Listed below are the formation energy and Young's modulus of 18 crystals that contain nitrogen, as calculated in the unnamed code with PBEsol.

| crystal | structure | formation energy (eV/atom) | Young's modulus (GPa) |
|---|---|---|---|
| Ti3N2 | R-3m | -1.65 | 257.14 |
| Ba6NO3F2 | C2/m | -2.37 | 80.75 |
| Ti3NbN4 | P4/mmm | -1.73 | 463.12 |
| NbMoN2 | Pnnm | -0.91 | 502.36 |
| Ta3Mo3CN5 | P2 | -0.87 | 577.59 |
| TiCoN2 | P3m1 | -0.84 | 265.73 |
| TaNbN2 | P-6 | -1.33 | 470.27 |
| HfNbMo2N4 | P3m1 | -0.91 | 385.64 |
| Ba2SiGeN4 | I-4 | -0.88 | 133.60 |
| HfTi2C2N | P-3m1 | -1.26 | 479.99 |
| Ta4SeS3N4 | I4mm | -0.95 | 190.01 |
| Sc2Ga2As3N | I4/mmm | -0.65 | 136.63 |
| ThN | rock salt | -1.69 | 234.95 |
| V2AlN | P6_3/mmc | -0.90 | 333.46 |
| Hf2TiCN2 | P-3m1 | -1.59 | 454.79 |
| Hf2TiNbN4 | I-4m2 | -1.70 | 424.44 |
| B4PN3 | P3m1 | -0.70 | 544.74 |
| Al3Ga2InN6 | Cm | -0.89 | 252.20 |

The highest formation energy in the table belongs to Sc2Ga2As3N, at -0.65 eV/atom, while the lowest is that of Ba6NO3F2, at -2.37 eV/atom. There is no evident relation in this table between the formation energy of a crystal and its Young's modulus.